For 13 point defects in crystals that contain silver, I calculated the change in volume per atom, density of states near the Fermi level and distance to the site's neighbours with r2SCAN in the unnamed plane-wave code, and the results are in the table below.

```
crystal       crystal structure                                                               defect  change in volume (%)  DOS within 0.4 eV of the Fermi level (states/eV per atom)  mean distance to neighbours (Å)
Ag2F                  CdI2 type                                                              11.1% H                 -0.75                                                      0.111                             2.31
AgBF5                      P4/n                                                               2.5% O                 -0.37                                                      0.194                             1.92
LiAg2Sn                 Heusler                                           In-doped, cell of 32 atoms                 -0.37                                                      0.234                             2.85
Cu5AgSn2                   Pmm2                                           Li-doped, cell of 32 atoms                 -0.84                                                      0.252                             2.83
Ag                          fcc                                                             6.25% Pd                 -1.03                                                      0.268                             2.88
Cu3Ag3Sn2                    Pm                                                             16.7% Ni                 -2.71                                                      0.276                             2.84
Li2MgCdAg4                 R-3m                                           Al-doped, cell of 32 atoms                 -1.31                                                      0.281                             2.70
Al4Ag3                   I4/mmm                                           Cu-doped, cell of 35 atoms                 -0.99                                                      0.286                             2.86
In3Ag2Au3Pd4               Imm2                                                             11.1% Hg                  0.06                                                      0.317                             2.91
Mg2AgPd                    Cmmm  Hg-doped, +1.2% biaxial strain in the (110) plane, cell of 32 atoms                  0.42                                                      0.325                             3.08
Ag4SnBi                   F-43m                                           Sb-doped, cell of 24 atoms                 -0.53                                                      0.325                             3.31
Al2CuAg                   P-6m2                                                               25% In                  4.34                                                      0.339                             2.91
Ca2In8Ag                 P4/mmm                                           Ge-doped, cell of 44 atoms                 -0.54                                                      0.406                             3.28
```

Ge-doped Ca2In8Ag has the highest density of states near the Fermi level in the table, at 0.406 states/eV per atom, and Ag2F with 11.1% H the lowest, at 0.111 states/eV per atom. On the whole, the density of states near the Fermi level rises with the distance to the site's neighbours in this table. Compare In-doped LiAg2Sn with Al-doped Li2MgCdAg4. The distance to the site's neighbours of In-doped LiAg2Sn is larger (2.85 Å against 2.70 Å), and still its density of states near the Fermi level of 0.234 states/eV per atom is lower than that of Al-doped Li2MgCdAg4, which is 0.281 states/eV per atom.